The density and volume per atom of 11 crystals of space group P-3m1 that contain silicon were computed with VASP, using PBE, and are shown in the following table. The mean atomic mass is given by the formula of each crystal and was not computed.

```
crystal    density (g/cm³)  volume per atom (Å³)  mean atomic mass (u)
Hf4Si                 11.7                 21.01                   148
Hf2Si3                 8.0                 18.34                    88
Si3Bi2Te3              6.3                 29.12                   111
SiSbTe2                6.2                 27.26                   101
Nb2Si2O                6.0                 14.33                    52
Zr3Si2                 5.2                 20.94                    66
Zr2Si3                 4.7                 18.82                    53
Si3Sn2                 4.5                 23.48                    64
Ti2Si3                 3.7                 16.29                    36
Si4C                   3.3                 12.33                    25
SiC4                   1.9                 13.25                    15
```

The volume per atom ranges from 12.33 Å³ for Si4C to 29.12 Å³ for Si3Bi2Te3. Crystals with a larger volume per atom mostly have a higher mean atomic mass as well. The tendency does not hold for SiSbTe2 and Hf4Si. With 27.26 Å³ against 21.01 Å³, SiSbTe2 has the larger volume per atom, but with 101 u against 148 u, its mean atomic mass is lower. Going down a group in the series Ti2Si3 16.29 Å³, Zr2Si3 18.82 Å³, Hf2Si3 18.34 Å³, the volume per atom does not change in one direction throughout. Hf4Si and Zr3Si2 have nearly the same volume per atom (21.01 Å³ and 20.94 Å³) but clearly different mean atomic mass (148 u and 66 u).